## Table of formation energy, mean nearest-neighbour distance and density for crystals that contain ruthenium

11 crystals that contain ruthenium with their formation energy, mean nearest-neighbour distance and density, calculated with PBEsol in VASP 6.6.1.

| crystal | formation energy (eV/atom) | mean nearest-neighbour distance (Å) | density (g/cm³) |
|---|---|---|---|
| HfTiRu2O8 (P2/m) | -2.145 | 1.975 | 7.0 |
| Ca2YRuO6 (C2/m) | -2.542 | 2.051 | 4.8 |
| HfTiRu2O8 (P4mm) | -2.083 | 2.087 | 8.1 |
| Lu2Co5RuB4 (Cmmm) | -0.553 | 2.187 | 10.2 |
| Lu2CoRu5B4 (Cmmm) | -0.474 | 2.267 | 10.8 |
| NiRu4Si10 (I4/m) | -0.472 | 2.355 | 5.9 |
| CoNiRu (Imm2) | 0.103 | 2.479 | 10.8 |
| Al4CoNi2Ru (Pmmm) | -0.673 | 2.491 | 6.6 |
| Co3RhRu2 (P3m1) | 0.159 | 2.505 | 11.1 |
| AlGaCu2Rh2Ru2 (P4mm) | -0.179 | 2.541 | 10.2 |
| Pt3Ru7 (Amm2) | 0.035 | 2.655 | 15.5 |

Pt3Ru7 tops the table in mean nearest-neighbour distance with 2.655 Å, and HfTiRu2O8 (P2/m) comes last with 1.975 Å. Mostly, a crystal with a higher formation energy also has a larger mean nearest-neighbour distance.

Against the trend, Lu2CoRu5B4 has a higher formation energy than Al4CoNi2Ru, -0.474 eV/atom against -0.673 eV/atom, while its mean nearest-neighbour distance of 2.267 Å is smaller than the 2.491 Å of Al4CoNi2Ru. CoNiRu and AlGaCu2Rh2Ru2 are a further exception: CoNiRu has the higher formation energy (0.103 eV/atom against -0.179 eV/atom), yet its mean nearest-neighbour distance is smaller (2.479 Å against 2.541 Å).